# Table of films with (110) faces with electron affinity and minimum direct gap

The table below lists the electron affinity and minimum direct gap of 6 films with (110) faces, all calculated with WC in GPAW. Before these calculations, the structures had been relaxed with a different method, HSE06.

<table>
<tr><th>crystal</th><th>crystal structure</th><th>film</th><th>electron affinity (eV)</th><th>minimum direct gap (eV)</th></tr>
<tr><td>AlInP2(110)</td><td>I-42d</td><td>6.0 Å</td><td>4.7</td><td>0.719</td></tr>
<tr><td>SiN2(110)</td><td>Pa-3</td><td>6.3 Å</td><td>4.9</td><td>0.783</td></tr>
<tr><td>Ga2GeTe(110)</td><td>I-42d</td><td>8.4 Å</td><td>3.9</td><td>1.004</td></tr>
<tr><td>GaAlAs2(110)</td><td>I-42d</td><td>10.0 Å</td><td>4.4</td><td>1.208</td></tr>
<tr><td>ZnBeTe2(110)</td><td>I-42d</td><td>10.3 Å</td><td>3.3</td><td>2.178</td></tr>
<tr><td>SrGeF6(110)</td><td>Fm-3m</td><td>8.9 Å</td><td>3.1</td><td>4.349</td></tr>
</table>

The minimum direct gap ranges from 0.719 eV for AlInP2(110) up to 4.349 eV for SrGeF6(110). On the whole, electron affinity and minimum direct gap move in opposite directions here. Where the electron affinity is larger, the minimum direct gap is usually smaller. SiN2(110) and AlInP2(110) go against the trend. The electron affinity is larger for SiN2(110) (4.9 eV versus 4.7 eV), but the minimum direct gap of SiN2(110) (0.783 eV) is larger than that of AlInP2(110) (0.719 eV).